**Calculated volume per atom and density of crystals of space group P6/mmm**

The table lists the volume per atom and density of 13 crystals of space group P6/mmm, calculated with PBE+D3(BJ) in the unnamed code. Mean atomic mass is taken from the formula, not from the calculations.

| crystal | mean atomic mass (u) | volume per atom (Å³) | density (g/cm³) |
|---|---|---|---|
| CoSn | 88.82 | 16.6 | 8.9 |
| Ti | 47.87 | 16.2 | 4.9 |
| ZrB2 | 37.61 | 10.0 | 6.2 |
| MgB2 | 15.31 | 9.3 | 2.7 |
| LiSe6 | 68.68 | 24.4 | 4.7 |
| NaC12 | 12.86 | 9.5 | 2.2 |
| HfB2 | 66.70 | 9.7 | 11.4 |
| B | 10.81 | 7.4 | 2.4 |
| Hf | 178.49 | 21.6 | 13.7 |
| RbCl4 | 45.45 | 30.9 | 2.4 |
| NaC8 | 13.23 | 10.7 | 2.1 |
| TaN | 97.48 | 11.4 | 14.2 |
| C | 12.01 | 9.4 | 2.1 |

Of the listed crystals, 3 contain carbon. Their mean density is 2.1 g/cm³, against 7.2 g/cm³ for the remainder. Where the density is higher, the mean atomic mass is usually higher too. B runs against this: its density is higher than that of NaC8 (2.4 g/cm³ against 2.1 g/cm³), yet its mean atomic mass is lower (10.81 u against 13.23 u). Density is mean atomic mass over volume per atom. For NaC8 the mass is larger, but the volume per atom is 10.7 Å³ against 7.4 Å³ for B, so NaC8 comes out less dense.